Point defects in crystals that contain iodine and their distance to the site's neighbours and change in volume per atom

The distance to the site's neighbours and change in volume per atom were calculated for 11 point defects in crystals that contain iodine. The method is MACE-MPA-0. The program is MACE.

```
crystal     crystal structure                      defect  mean distance to neighbours (Å)  change in volume (%)
BaIF                   P4/nmm   O-doped, cell of 24 atoms                           2.6034                 1.848
AgI               zinc blende  Na-doped, cell of 32 atoms                           3.0646                 1.388
CuAgHgI4                 P222  In-doped, cell of 28 atoms                           2.9088                 0.896
SrI2                     Pnma   S-doped, cell of 24 atoms                           2.8616                 0.579
Sc8P3I3                  C2/m  Te-doped, cell of 28 atoms                           2.8701                 0.354
BiSeI                    Pnma  Sb-doped, cell of 24 atoms                           2.9647                -0.106
LiI                 NiAs type  Se-doped, cell of 48 atoms                           2.5688                -0.749
AgBiAsI                   R3m                       25% S                           3.0126                -0.807
RbI                 rock salt  Br-doped, cell of 32 atoms                           3.6120                -1.188
Li4PbSe2I2             P4/mmm   S-doped, cell of 36 atoms                           2.5692                -3.807
NaScI2N2               P4/mbm                       25% S                           2.6065                -5.043
```

The distance to the site's neighbours is largest for Br-doped RbI (3.6120 Å) and smallest for Se-doped LiI (2.5688 Å). There is no clear link between the distance to the site's neighbours and the change in volume per atom here. O-doped BaIF and NaScI2N2 with 25% S are close in distance to the site's neighbours (2.6034 Å and 2.6065 Å). They are far apart in change in volume per atom (1.848 % and -5.043 %).